The following 16 films with (110) faces that contain sulfur are listed with their mean nearest-neighbour distance and surface energy, as calculated in UPET with PET-OMAD-S.

\begin{tabular}{lrrrr}
\hline
crystal & crystal structure & film & mean nearest-neighbour distance (Å) & surface energy (J/m²) \\
\hline
AgGaS2(110) & I-42d & 12.0 Å & 2.307 & 0.4 \\
ReTeS(110) & F-43m & 8.8 Å & 2.430 & 1.2 \\
CdS(110) & rock salt & 13.3 Å & 2.626 & 0.7 \\
CaS(110) & rock salt & 10.0 Å & 2.748 & 1.0 \\
TiSnS4(110) & Imma & 7.5 Å & 2.389 & 0.4 \\
Cd2SeS(110) & P4/mmm & 8.3 Å & 2.696 & 0.3 \\
NaLaS2(110) & I4\_1/amd & 6.1 Å & 2.763 & 0.7 \\
Pb2SeS(110) & P4mm & 12.3 Å & 2.797 & 0.2 \\
Pb5Se3S2(110) & C2/m & 16.4 Å & 2.835 & 0.4 \\
CuBS2(110) & I-42d & 3.6 Å & 1.917 & 0.3 \\
Pb3SeS2(110) & I4/mmm & 12.2 Å & 2.773 & 0.2 \\
PdPtS2(110) & Pmm2 & 6.0 Å & 2.256 & 0.7 \\
Cu2SiS3(110) & Cmc2\_1 & 16.3 Å & 2.158 & 0.4 \\
GeS2(110) & I-42d & 11.8 Å & 2.181 & 0.6 \\
SnSeS(110) & Imma & 5.3 Å & 2.519 & 0.3 \\
Pb7SeS6(110) & C2/m & 8.3 Å & 2.711 & 0.4 \\
\hline
\end{tabular}

For these crystals, surface energy and mean nearest-neighbour distance are not related in any evident way.